We report here the elastic constant C44 and mean nearest-neighbour distance of 7 crystals of two elements, as calculated at the r2SCAN+D3(BJ)-ATM level in the unnamed code.

```json
[
  {"crystal": "ZrN", "structure": "rock salt", "C44 (GPa)": 130.21, "mean nearest-neighbour distance (Å)": 2.2883},
  {"crystal": "MgCl2", "structure": "R-3m", "C44 (GPa)": 5.20, "mean nearest-neighbour distance (Å)": 2.4991},
  {"crystal": "AlP", "structure": "wurtzite", "C44 (GPa)": 40.88, "mean nearest-neighbour distance (Å)": 2.3624},
  {"crystal": "InP", "structure": "zinc blende", "C44 (GPa)": 46.24, "mean nearest-neighbour distance (Å)": 2.5484},
  {"crystal": "CdCl2", "structure": "R-3m", "C44 (GPa)": 6.05, "mean nearest-neighbour distance (Å)": 2.6410},
  {"crystal": "VO2", "structure": "rutile", "C44 (GPa)": 133.11, "mean nearest-neighbour distance (Å)": 1.9071},
  {"crystal": "AlAs", "structure": "wurtzite", "C44 (GPa)": 35.73, "mean nearest-neighbour distance (Å)": 2.4476}
]
```

At 2.6410 Å, the mean nearest-neighbour distance of CdCl2 is the largest in the set. The smallest value, 1.9071 Å, belongs to VO2. A higher elastic constant C44 is, on the whole, accompanied by a smaller mean nearest-neighbour distance. The comparison of InP with AlAs runs counter to this trend. Although InP has the higher elastic constant C44 of the two (46.24 GPa against 35.73 GPa), its mean nearest-neighbour distance is larger (2.5484 Å against 2.4476 Å).